### Point defects in crystals that contain zirconium, calculated maximum gap near the Fermi level, change in volume per atom and distance to the site's neighbours

The table lists maximum gap near the Fermi level, change in volume per atom and distance to the site's neighbours for 6 point defects in crystals that contain zirconium. All values were calculated with PBE in GPAW 26.7.0.

```
crystal    crystal structure                                          defect  max. gap near the Fermi level (eV)  change in volume (%)  mean distance to neighbours (Å)
ZrHf2TiO8               Pmm2                                         12.5% N                               0.819                   1.4                           2.1240
BaZrO3      cubic perovskite                                         16.7% N                               1.753                   2.0                           2.1928
ZrTiO4                 I-4m2                      Nb-doped, cell of 30 atoms                               2.575                   1.4                           2.0054
Ba2ZrHfO6             P4/mmm                                        8.33% Cl                               3.045                   5.2                           2.5297
Zr3HfO8                 Pmm2                                         6.25% F                               3.350                   0.3                           2.1971
ZrO2                    Ccce  25% Y, +1.5% biaxial strain in the (110) plane                               4.213                   2.6                           2.2576
```

ZrO2 with 25% Y and ZrHf2TiO8 with 12.5% N mark the two ends of the maximum gap near the Fermi level range. The value is 4.213 eV for ZrO2 with 25% Y and 0.819 eV for ZrHf2TiO8 with 12.5% N. A larger distance to the site's neighbours tends to go with a larger maximum gap near the Fermi level. This is a tendency, not a strict rule.

Compare ZrHf2TiO8 with 12.5% N with Nb-doped ZrTiO4. The distance to the site's neighbours is 2.1240 Å for ZrHf2TiO8 with 12.5% N and 2.0054 Å for Nb-doped ZrTiO4. The maximum gap near the Fermi level is 0.819 eV for ZrHf2TiO8 with 12.5% N and 2.575 eV for Nb-doped ZrTiO4, so ZrHf2TiO8 with 12.5% N has the smaller maximum gap near the Fermi level despite its larger distance to the site's neighbours. The distance to the site's neighbours is 2.1928 Å for BaZrO3 with 16.7% N and 2.1971 Å for Zr3HfO8 with 6.25% F, almost equal. The maximum gap near the Fermi level, however, is 1.753 eV and 3.350 eV.